The table lists the net spin moment per atom and volume per atom of 10 crystals that contain cobalt, calculated with r2SCAN+rVV10 in the unnamed code. The mean atomic mass is not a calculated quantity. It follows directly from the chemical formula.

| crystal | structure | mean atomic mass (u) | net moment per atom (μB) | volume per atom (Å³) |
|---|---|---|---|---|
| FeCo | CsCl type | 57.4 | 2.40 | 11.312 |
| Fe2CoO4 | spinel | 33.5 | 1.86 | 10.687 |
| Ga2CoS4 | P-3m1 | 46.7 | 0.14 | 18.989 |
| CoBr2 | CdI2 type | 72.9 | 1.00 | 24.308 |
| ZnCoTe2 | P-4m2 | 94.9 | 0.00 | 26.214 |
| CoF2 | rutile | 32.3 | 1.00 | 11.417 |
| TiCo | CsCl type | 53.4 | 0.45 | 13.216 |
| AlFeCo2 | Heusler | 50.2 | 1.26 | 11.238 |
| TiAl2Co | I4/mmm | 40.2 | 0.37 | 13.576 |
| Co2B | antifluorite | 42.9 | 0.69 | 9.271 |

Crystals with a larger net spin moment per atom tend to have a smaller volume per atom. FeCo deviates from this trend: its net spin moment per atom (2.40 μB) exceeds that of Co2B (0.69 μB), yet its volume per atom (11.312 Å³) is larger than that of Co2B (9.271 Å³).